## Table of Debye temperature and mean nearest-neighbour distance for a set of crystals of space group Cm

Listed below are the Debye temperature and mean nearest-neighbour distance of 14 crystals of space group Cm. All values are calculated, with MACE-MPA-0 as the method and MACE 0.3.16 as the program.

| crystal | elastic Debye temperature (K) | mean nearest-neighbour distance (Å) |
|---|---|---|
| Zr3Ti3CrN7 | 645 | 2.126 |
| MgZn5O6 | 414 | 1.997 |
| LuYO3 | 377 | 2.207 |
| Al2GaIn2P5 | 377 | 2.424 |
| FePd3B4 | 372 | 1.966 |
| YAl3P3N | 358 | 2.188 |
| ScIn3O6 | 353 | 2.097 |
| Si3Ge2Sn3C4 | 331 | 2.081 |
| Al4In2As5P | 308 | 2.481 |
| Si4Ge3Sn2C | 303 | 2.287 |
| Si3Ge3Sn2 | 291 | 2.454 |
| Ni3Sn2Sb2 | 286 | 2.618 |
| Zr2Hf2SeS7 | 253 | 2.564 |
| Na4Mg4Sb3P | 225 | 2.798 |

On the whole, mean nearest-neighbour distance and Debye temperature move in opposite directions across the table, although individual crystals depart from this. Al2GaIn2P5 and Si3Ge2Sn3C4 form an exception: the larger mean nearest-neighbour distance belongs to Al2GaIn2P5 (2.424 Å, compared with 2.081 Å), whereas its Debye temperature (377 K) is higher than that of Si3Ge2Sn3C4 (331 K). Likewise, Zr3Ti3CrN7 has a larger mean nearest-neighbour distance than FePd3B4 (2.126 Å and 1.966 Å, respectively), while the Debye temperature of Zr3Ti3CrN7, 645 K, is higher than the value of 372 K found for FePd3B4. Zr3Ti3CrN7 and ScIn3O6 show that a similar mean nearest-neighbour distance need not imply a similar Debye temperature: their mean nearest-neighbour distances are 2.126 Å and 2.097 Å, their Debye temperatures 645 K and 353 K. The largest mean nearest-neighbour distance in the table belongs to Na4Mg4Sb3P (2.798 Å), the smallest to FePd3B4 (1.966 Å).